Table of gap between filled and empty levels and defect formation energy: point defects in crystals that contain selenium

The table below lists the gap between filled and empty levels and defect formation energy of 8 point defects in crystals that contain selenium, all calculated with PBEsol in Quantum ESPRESSO.

| crystal | crystal structure | defect | gap between filled and empty levels (eV) | defect formation energy (eV) |
|---|---|---|---|---|
| NaSbTeSe | R3m | Se-on-Na antisite, cell of 28 atoms | 0.00 | 2.439 |
| Pb3SeS2 | I4/mmm | Pb vacancy (next to 2 S and 4 Se), cell of 29 atoms | 0.00 | 2.164 |
| NaPt2Se3 | P6_3mc | Pt vacancy (4-fold site), cell of 23 atoms | 0.14 | 1.734 |
| GeSb2Te3Se | – | Sb vacancy (next to 3 Se and 3 Te), sheet, cell of 27 atoms | 0.00 | 0.746 |
| Pb2SeS | P4/mmm | Se-on-S antisite, cell of 32 atoms | 0.03 | 0.002 |
| ZnGeSeC | I2_12_12_1 | Se-on-C antisite, cell of 32 atoms | 0.00 | -0.191 |
| Sc2Te2Se | – | Se-on-Te antisite (6-fold site), sheet, cell of 35 atoms | 0.57 | -0.700 |
| Mg2Zn2SeS3 | P3m1 | Mg-on-Zn antisite (next to 1 S and 3 Se), cell of 32 atoms | 1.98 | -0.986 |

There is a general tendency in the table for a larger gap between filled and empty levels to go with a lower defect formation energy, although it does not hold for every pair. The Pt vacancy in NaPt2Se3 goes against this: its gap between filled and empty levels is larger than that of the Se-on-C antisite in ZnGeSeC (0.14 eV against 0.00 eV), yet its defect formation energy is higher (1.734 eV against -0.191 eV).

Neutral defects throughout. The energies assume atoms are exchanged with the pure elements.